## Calculated mean nearest-neighbour distance, layer spacing and energy above the bulk for sheets that contain zirconium

What follows is a table of mean nearest-neighbour distance, layer spacing and energy above the bulk for 8 sheets that contain zirconium, computed with PET-OMat-S+D3(BJ) in UPET.

| crystal | form | mean nearest-neighbour distance (Å) | layer spacing (Å) | energy above the bulk (J/m²) |
|---|---|---|---|---|
| Zr3HfSe8 | 2 layers | 2.593 | 7.7866 | 0.4 |
| ZrSeS | 4 layers | 2.601 | 5.9199 | 0.4 |
| ZrHf2SeS5 | 2 layers | 2.551 | 5.8192 | 0.4 |
| ZrHfSn2S8 | 2 layers | 2.545 | 5.8117 | 0.4 |
| ZrHf3S8 | 2 layers | 2.540 | 5.7430 | 0.4 |
| Zr3HfS8 | 2 layers | 2.548 | 5.7344 | 0.4 |
| ZrS2 | 2 layers | 2.560 | 5.7303 | 0.4 |
| ZrHfO4 | 2 layers | 2.102 | 4.5868 | 0.5 |

By and large, the layer spacing is larger for crystals whose mean nearest-neighbour distance is larger. An exception shows up with ZrS2, whose mean nearest-neighbour distance of 2.560 Å is larger than that of ZrHfSn2S8 (2.545 Å). Its layer spacing, 5.7303 Å, is nonetheless smaller than the 5.8117 Å of ZrHfSn2S8. For ZrHfO4 the layer spacing is 4.5868 Å, the smallest in the set, whereas Zr3HfSe8 reaches 7.7866 Å, the largest. Between Zr3HfSe8 and ZrSeS there is little difference in mean nearest-neighbour distance (2.593 Å vs. 2.601 Å), but a clear one in layer spacing (7.7866 Å vs. 5.9199 Å).